### Calculated mean nearest-neighbour distance, bulk modulus and maximum zone-centre phonon frequency without LO shift of crystals that contain sulfur

The 11 crystals that contain sulfur considered here were each calculated with LDA, using CP2K 2026.2, and their mean nearest-neighbour distance, bulk modulus and maximum zone-centre phonon frequency without LO shift are collected in the table.

| crystal | structure | mean nearest-neighbour distance (Å) | bulk modulus (GPa) | max. phonon at Γ, no LO shift (cm⁻¹) |
|---|---|---|---|---|
| TiSiS4 | P-4m2 | 2.19 | 35.64 | 625.2 |
| Hg3SeS2 | P3m1 | 2.54 | 62.00 | 281.0 |
| MnCoS | half-Heusler | 2.29 | 177.93 | 298.0 |
| Pb2TeS | P4/mmm | 3.05 | 56.16 | 95.1 |
| TiSn3S8 | R-3m | 2.48 | 46.61 | 341.9 |
| CdSiS2 | P-6m2 | 2.34 | 64.81 | 425.8 |
| Bi2SbS3 | P3m1 | 2.79 | 49.46 | 255.3 |
| TiS3 | P2_1/m | 2.23 | 49.00 | 543.2 |
| Ga4TeSeS2 | Pm | 2.36 | 27.39 | 371.9 |
| Sb2S3 | R-3m | 2.70 | 48.91 | 289.9 |
| Pb2SeS | Pmmn | 2.92 | 62.92 | 192.9 |

The maximum zone-centre phonon frequency without LO shift ranges from 95.1 cm⁻¹ for Pb2TeS to 625.2 cm⁻¹ for TiSiS4. An inverse relation between mean nearest-neighbour distance and maximum zone-centre phonon frequency without LO shift is apparent. Crystals whose mean nearest-neighbour distance is larger generally have a lower maximum zone-centre phonon frequency without LO shift, though not in every case. One departure from the trend concerns Ga4TeSeS2 and MnCoS. With 2.36 Å against 2.29 Å, Ga4TeSeS2 has the larger mean nearest-neighbour distance, but its maximum zone-centre phonon frequency without LO shift (371.9 cm⁻¹) is higher than that of MnCoS (298.0 cm⁻¹). Of the crystals in the table, 3 contain titanium. Their maximum zone-centre phonon frequency without LO shift averages 503.4 cm⁻¹, against 276.2 cm⁻¹ for the others.